The change in volume per atom, density of states near the Fermi level and distance to the site's neighbours shown for these 11 point defects in crystals that contain tellurium come from r2SCAN calculations run in the unnamed plane-wave code.

```
crystal,crystal structure,defect,change in volume (%),DOS within 0.4 eV of the Fermi level (states/eV per atom),mean distance to neighbours (Å)
La4InTe3,I4/mmm,"Zn-doped, cell of 32 atoms",-0.829,0.51,3.1850
ThGeTe,I4/mmm,"P-doped, cell of 30 atoms",-1.474,0.25,3.4433
Ag4TeSe5,I4/m,"Bi-doped, cell of 30 atoms",2.710,0.41,2.9594
ReMoTe2S2,Imm2,"In-doped, cell of 24 atoms",6.460,0.38,2.6476
CdCu2SnTe2Se2,Fmm2,"Ag-doped, cell of 32 atoms",1.526,0.12,2.6950
SnSb2Te2S2,R-3m,14.3% Ag,-1.258,0.31,2.8156
CsTe2O6,R-3m,"Se-doped, cell of 36 atoms",-2.483,0.01,2.0215
CrTe,NiAs type,5.56% Br,0.248,0.41,2.9420
PdTe2,CdI2 type,8.33% I,2.330,0.48,2.8607
Cd4TeS3,R-3m,"In-doped, cell of 32 atoms",0.700,0.10,2.7258
Zr5Te4,I4/m,"P-doped, cell of 27 atoms",-0.990,0.67,2.7111
```

The change in volume per atom and the density of states near the Fermi level vary here without a clear connection. At 6.460 %, the change in volume per atom of In-doped ReMoTe2S2 is the largest in the table. That of Se-doped CsTe2O6, at -2.483 %, is the smallest.